## Computed band gap and effective hole mass for crystals that contain zirconium

The table below lists band gap and effective hole mass for 9 crystals that contain zirconium, calculated with PBE+D3(BJ) in VASP. Unlike the other columns, mean atomic mass follows from the formula and was not calculated.

```
crystal     structure  band gap (eV)  hole mass (mₑ)  mean atomic mass (u)
ZrHf3Se2S6         Cm          0.401           0.265                    81
ZrHf2SeS5        P3m1          0.381           0.301                    76
ZrHf2PtS8         P-1          0.513           0.629                    75
ZrHfSeS3           Cm          0.592           0.553                    74
ZrHf3S8         P-3m1          0.778           0.649                    74
ZrSn2Se2S4       P3m1          0.505           0.362                    68
ZrHfS4           P2/m          0.715           0.636                    66
ZrHfS4           C2/m          0.729           0.640                    66
Zr5Se2S8        P-3m1          0.314           0.316                    58
```

Of all entries, ZrHf3S8 has the largest effective hole mass, at 0.649 mₑ. ZrHf3Se2S6 has the smallest, at 0.265 mₑ. In most cases, the crystal with the larger effective hole mass also has the larger band gap. Zr5Se2S8 goes against this: its effective hole mass is larger than that of ZrHf3Se2S6 (0.316 mₑ against 0.265 mₑ), yet its band gap is smaller (0.314 eV against 0.401 eV). Splitting the table, the 5 crystals that contain selenium average 0.359 mₑ in effective hole mass, against 0.639 mₑ for all others. The effective hole mass of ZrHf2PtS8 (0.629 mₑ) is close to that of ZrHfS4 (P2/m) (0.636 mₑ). Their band gap values, 0.513 eV and 0.715 eV, are not.